# Table of density of states near the Fermi level and maximum atomic spin moment for films with (110) faces

We ran RPBE calculations in SIESTA 5.4.2 for 10 films with (110) faces. The table shows the resulting density of states near the Fermi level and maximum atomic spin moment. The structures used here come from an earlier relaxation with PBEsol, which is another method.

```
crystal,crystal structure,film,DOS within 0.2 eV of the Fermi level (states/eV per atom),max. spin moment of an atom (μB)
CrN(110),rock salt,4.3 Å,0.7,2.518
Co4Rh(110),I4/m,4.0 Å,1.3,2.060
Mn2CdSi(110),P4/mmm,5.8 Å,0.8,3.072
TiAlFe2(110),–,"8 Å, Ti at the surface",1.1,1.502
MnNi2Sn(110),Heusler,8.4 Å,0.6,3.901
CoMoSi(110),half-Heusler,3.9 Å,1.1,0.002
AlFe(110),–,"8 Å, Al at the surface",0.9,2.073
AlFe2Rh(110),–,"8 Å, Rh at the surface",1.0,3.069
FeNi(110),P4/mmm,8.8 Å,0.8,3.032
FeRh(110),CsCl type,8.4 Å,0.8,3.242
```

The density of states near the Fermi level spans from 0.6 states/eV per atom for MnNi2Sn(110) to 1.3 states/eV per atom for Co4Rh(110). Compare the density of states near the Fermi level and maximum atomic spin moment columns. Mostly, where the density of states near the Fermi level is higher, the maximum atomic spin moment is smaller. Take Mn2CdSi(110) and CrN(110). The density of states near the Fermi level of Mn2CdSi(110) is higher (0.8 states/eV per atom vs. 0.7 states/eV per atom), but its maximum atomic spin moment is larger (3.072 μB vs. 2.518 μB). This goes against the trend.